### Crystals that contain phosphorus: transverse speed of sound and elastic constant C44

The table lists the transverse speed of sound and elastic constant C44 of 11 crystals that contain phosphorus, calculated with LDA in CP2K 2026.2.

| crystal | structure | transverse speed of sound (km/s) | C44 (GPa) |
|---|---|---|---|
| AlP | zinc blende | 4.529 | 64.01 |
| Al2AsP | R3m | 3.824 | 40.42 |
| Al3As2P | I-4m2 | 3.654 | 57.92 |
| Ga2AsP | P-4m2 | 3.234 | 63.94 |
| Ga2InP3 | P3m1 | 3.205 | 40.66 |
| Ga4Sb3P | P-43m | 2.611 | 46.50 |
| In4AsP3 | I-42m | 2.528 | 43.23 |
| In3As2P | I-4m2 | 2.329 | 39.13 |
| AlIn3Sb3P | R3m | 2.222 | 22.43 |
| In2SbP | P-4m2 | 2.206 | 33.65 |
| In4Sb3P | P-4m2 | 2.068 | 31.24 |

In most cases, a crystal with a higher elastic constant C44 also has a higher transverse speed of sound. The tendency does not hold for Ga4Sb3P and Al2AsP: Ga4Sb3P has the higher elastic constant C44, 46.50 GPa against 40.42 GPa, but a lower transverse speed of sound, 2.611 km/s against 3.824 km/s.

Splitting the table, the 6 crystals that contain indium give a mean transverse speed of sound of 2.426 km/s and the remaining ones 3.570 km/s. AlP and Ga2AsP have nearly the same elastic constant C44 (64.01 GPa and 63.94 GPa), but clearly different values of transverse speed of sound: 4.529 km/s and 3.234 km/s.